**Table of elastic constant C12 and elastic constant C13 for crystals that contain manganese**

The unnamed code was used with r2SCAN+rVV10 to calculate elastic constant C12 and elastic constant C13. The calculations cover 6 crystals that contain manganese. The table below gives the results. Unlike the other values, the mean atomic mass requires no calculation. The formula determines it.

```
crystal	C12 (GPa)	mean atomic mass (u)	C13 (GPa)
La2MnCdO6 (R-3)	135	54	104.05
MnGa2S4 (P-3m1)	38	46	15.98
MnCl2 (R-3m)	22	42	10.31
MnAl (P4/mmm)	18	41	88.09
MnNiO3 (R-3)	151	32	146.00
Li2MnCoP2 (P-4m2)	52	32	45.02
```

- As a rule, the elastic constant C12 is higher in crystals whose elastic constant C13 is higher.
- The tendency does not hold for every pair. For MnAl, the elastic constant C13 is higher than for MnGa2S4 (88.09 GPa and 15.98 GPa), but the elastic constant C12 is lower (18 GPa and 38 GPa).
- Of all crystals in the table, MnNiO3 has the highest elastic constant C12, with 151 GPa. MnAl has the lowest, with 18 GPa.